### Crystals that contain sulfur: densities of states near the Fermi level

For 14 crystals that contain sulfur, the table gives the densities of states near the Fermi level. The calculations used r2SCAN as implemented in GPAW. The structures used here had been relaxed with PBE+D3(BJ). The mean atomic mass follows directly from the formula and was not calculated.

| crystal | structure | DOS within 0.2 eV of the Fermi level (states/eV per atom) | mean atomic mass (u) |
|---|---|---|---|
| VSeS | P6_3mc | 0.18 | 54.0 |
| HfNbSnS6 | P3m1 | 0.26 | 64.7 |
| TiTaSe2S2 | C2/m | 0.38 | 75.1 |
| TaMoS4 | Pm | 0.40 | 67.5 |
| TaMoSeS3 | P3m1 | 0.41 | 75.3 |
| TaWSe3S | P3m1 | 0.41 | 105.6 |
| NbWSe2S2 | P-6m2 | 0.43 | 83.1 |
| NbWSeS3 | P3m1 | 0.44 | 75.3 |
| NbWSe2S2 | P3m1 | 0.45 | 83.1 |
| TaS2 | R-3m | 0.46 | 81.7 |
| ReSeS | P6_3mc | 0.69 | 99.1 |
| NbReSeS3 | P3m1 | 0.69 | 75.7 |
| TaS2 | R3m | 0.71 | 81.7 |
| TaTeS | P-6m2 | 1.10 | 113.5 |

TaTeS has the highest density of states near the Fermi level, at 1.10 states/eV per atom, and VSeS the lowest, at 0.18 states/eV per atom. The mean atomic mass tends to be higher in crystals whose density of states near the Fermi level is higher. An exception is NbReSeS3. Its density of states near the Fermi level is higher than that of TaWSe3S (0.69 states/eV per atom against 0.41 states/eV per atom), but its mean atomic mass is lower: 75.7 u against 105.6 u.